Table of formation energy and mean nearest-neighbour distance for crystals of four elements

We calculated the formation energy and mean nearest-neighbour distance of 12 crystals of four elements with rev-vdW-DF2 as implemented in CP2K, and the values are collected in the table. Unlike the other columns, the mean atomic mass was derived from the chemical formula rather than from the calculations.

| crystal | structure | formation energy (eV/atom) | mean nearest-neighbour distance (Å) | mean atomic mass (u) |
|---|---|---|---|---|
| Hf2TeSeS2 | P3m1 | -1.49 | 2.64 | 104.6 |
| NbW3Se7S | Pm | -0.56 | 2.56 | 102.4 |
| Sc2Sb2Te3Se3 | Cm | -0.77 | 2.81 | 95.3 |
| W2MoSe3S3 | Cm | -0.80 | 2.46 | 88.5 |
| ZnCd4HgS6 | Pm | -0.68 | 2.49 | 75.7 |
| GeSnSe2S2 | P2/m | -0.28 | 2.57 | 68.9 |
| Hf3Si3Ge2C4 | P3m1 | -0.02 | 2.10 | 67.8 |
| CaBiS2F | P4/nmm | -1.90 | 2.54 | 66.4 |
| ZrHfSnS6 | P3m1 | -1.05 | 2.63 | 64.5 |
| Ti2W2SeS7 | Cm | -1.12 | 2.42 | 63.9 |
| NaCu3Ru2S6 | C2/m | -0.36 | 2.24 | 50.7 |
| Sc3Al2InN6 | P31m | -1.46 | 1.99 | 32.3 |

The mean atomic mass tended to be higher where the mean nearest-neighbour distance was larger, with some exceptions. An exception was ZrHfSnS6, whose mean nearest-neighbour distance of 2.63 Å exceeded the 2.46 Å of W2MoSe3S3, while its mean atomic mass of 64.5 u was lower than the 88.5 u of W2MoSe3S3.

With 2.81 Å, Sc2Sb2Te3Se3 showed the largest mean nearest-neighbour distance of all entries. At the other end, the mean nearest-neighbour distance of Sc3Al2InN6 was 1.99 Å. With 2.64 Å and 2.63 Å, Hf2TeSeS2 and ZrHfSnS6 hardly differed in mean nearest-neighbour distance. Their mean atomic mass, however, was 104.6 u and 64.5 u.